Calculations with LDA in SIESTA were carried out for 7 crystals that contain niobium, and the resulting formation energy, density and mean nearest-neighbour distance are tabulated below. The mean atomic mass is not a calculated result but follows from the formula.

```
crystal            formation energy (eV/atom)  density (g/cm³)  mean nearest-neighbour distance (Å)  mean atomic mass (u)
HfNb3O8 (C2/m)                        -3.2845              6.9                                2.023                 48.77
TaNb7N8 (Fmm2)                        -1.7886              9.3                                2.200                 58.96
Nb3Cu2TeS6 (Amm2)                     -0.9895              5.6                                2.362                 60.48
TaNbP2 (Imm2)                         -1.0848              9.1                                2.501                 83.95
TaNbSe8 (P422)                        -0.5524              6.8                                2.604                 90.56
NbGe2Sb (P3m1)                         0.2848              6.3                                2.660                 89.98
NbTe4 (P4/mcc)                        -0.3361              7.1                                2.867                120.66
```

- The mean nearest-neighbour distance mostly increases along with the formation energy.
- This does not hold for Nb3Cu2TeS6 and TaNbP2. The formation energy of Nb3Cu2TeS6 is higher, -0.9895 eV/atom against -1.0848 eV/atom, while its mean nearest-neighbour distance is smaller, 2.362 Å against 2.501 Å.
- NbGe2Sb has the highest formation energy of the table, 0.2848 eV/atom, and HfNb3O8 the lowest, -3.2845 eV/atom.